### Calculated elastic constant C12 and elastic constant C44 for crystals that contain titanium

Each of the 8 crystals that contain titanium in the table was calculated with rVV10 in the unnamed code, and the columns give the elastic constant C12 and elastic constant C44 that came out.

```
crystal	C12 (GPa)	C44 (GPa)
TiN (rock salt)	189.95	159.2
TiCu (NiAs type)	119.62	34.0
Ti2Se2C (I4/mmm)	68.85	13.9
TiMo3S8 (P-6m2)	57.91	10.5
TiMo3Se8 (P-6m2)	45.11	10.7
TiMoTe4 (P-6m2)	31.93	11.3
TiSnSeS3 (P3m1)	31.20	7.8
Zr3TiTe8 (R-3m)	17.12	4.2
```

The elastic constant C12 and the elastic constant C44 broadly move together here. Where the elastic constant C12 is higher, the elastic constant C44 is mostly higher too. The tendency does not hold for TiMo3S8 and TiMoTe4. The elastic constant C12 of TiMo3S8 is higher, 57.91 GPa compared with 31.93 GPa, but its elastic constant C44, 10.5 GPa, is lower than that of TiMoTe4, 11.3 GPa. The highest elastic constant C12 belongs to TiN (189.95 GPa), the lowest elastic constant C12 to Zr3TiTe8 (17.12 GPa).